Overview of maximum atomic spin moment and density of states near the Fermi level in point defects in crystals that contain titanium

For 11 point defects in crystals that contain titanium, the maximum atomic spin moment and density of states near the Fermi level were calculated with PBEsol using GPAW, and the results are given below.

```
crystal     crystal structure                             defect  max. spin moment of an atom (μB)  DOS within 0.4 eV of the Fermi level (states/eV per atom)
Ba2TiRuO6              P4/mmm                            16.7% H                             0.252                                                       0.29
ZrTiN2                 P4/mmm         Mn-doped, cell of 32 atoms                             3.721                                                       0.41
NaTiBrN                   R3m                            14.3% S                             0.217                                                       0.43
Ti2CrN3                 P-3m1          W-doped, cell of 24 atoms                             1.775                                                       0.48
TiCrC2                   R-3m   N interstitial, cell of 29 atoms                             0.917                                                       0.51
HfTi2NiSi4                 Pm                           12.5% Mn                             1.954                                                       0.56
TiVTe4                      –  Bi-doped, sheet, cell of 36 atoms                             1.295                                                       0.64
MgTiCo6C2              P4/mmm        C vacancy, cell of 39 atoms                             0.504                                                       0.66
Ti3AlCu6                 Amm2                           16.7% Co                             0.000                                                       0.69
TiAlCoPt                 Pmmm                             25% Ni                             0.671                                                       0.86
TiTa2NbCo8               P3m1                           12.5% Al                             0.575                                                       1.30
```

The largest maximum atomic spin moment in the table belongs to Mn-doped ZrTiN2 (3.721 μB), the smallest to Ti3AlCu6 with 16.7% Co (0.000 μB). The data give no sign of a clear connection between maximum atomic spin moment and density of states near the Fermi level.